For 11 crystals that contain sodium I calculated the band gap and volume per atom with r2SCAN, using VASP 6.6.1, and collected the results in the table below.

| crystal | structure | band gap (eV) | volume per atom (Å³) |
|---|---|---|---|
| NaSnBr3 | cubic perovskite | 0.6 | 38.98 |
| NaBH4 | P-42_1c | 6.8 | 8.84 |
| NaI | NiAs type | 4.4 | 33.72 |
| KNaF2 | R-3m | 7.0 | 15.11 |
| NaCu | CsCl type | 0.0 | 19.20 |
| NaSrI3 | cubic perovskite | 3.1 | 52.37 |
| NaScSe2 | P4/mmm | 0.2 | 21.76 |
| NaZnCl3 | cubic perovskite | 2.4 | 22.93 |
| Na3SF | Pm-3m | 3.2 | 27.29 |
| NaScTe2 | P4/mmm | 0.0 | 27.43 |
| NaMgBr3 | cubic perovskite | 3.6 | 29.25 |

In this table I can't see any clear relation between volume per atom and band gap. The volume per atom hardly separates Na3SF (27.29 Å³) from NaScTe2 (27.43 Å³), but the band gap does: 3.2 eV for the first and 0.0 eV for the second.